Calculated ionisation energy, layer spacing, minimum direct gap and mean nearest-neighbour distance of sheets that contain tungsten

The 9 sheets that contain tungsten in the table below were treated with rev-vdW-DF2 in VASP, and their calculated ionisation energy, layer spacing, minimum direct gap and mean nearest-neighbour distance are listed.

| crystal | form | ionisation energy (eV) | layer spacing (Å) | minimum direct gap (eV) | mean nearest-neighbour distance (Å) |
|---|---|---|---|---|---|
| WO2F2 | 3 layers | 8.97 | 4.3840 | 3.7 | 1.82 |
| WO2 | 4 layers | 6.40 | 5.0560 | 1.6 | 2.05 |
| Cu2WS4 | 2 layers | 5.87 | 5.0770 | 1.9 | 2.27 |
| WS2 | turned 180°, S over S | 5.75 | 6.7572 | 1.9 | 2.42 |
| W2SeS3 | 4 layers | 5.03 | 6.2632 | 1.5 | 2.43 |
| W2TeS3 | 2 layers | 4.52 | 6.2693 | 1.5 | 2.46 |
| W2Se3S | 2 layers | 5.03 | 6.5070 | 1.5 | 2.48 |
| WSe2 | turned 180°, Se over a hollow | 5.28 | 6.6618 | 1.6 | 2.55 |
| WTe2 | 3 layers | 4.85 | 7.0578 | 1.0 | 2.74 |

A higher ionisation energy is, on the whole, accompanied by a larger minimum direct gap. The comparison of WO2 with WS2 runs counter to this trend. Although WO2 has the higher ionisation energy of the two (6.40 eV against 5.75 eV), its minimum direct gap is smaller (1.6 eV against 1.9 eV). WO2F2 shows the highest ionisation energy (8.97 eV) and W2TeS3 the lowest (4.52 eV).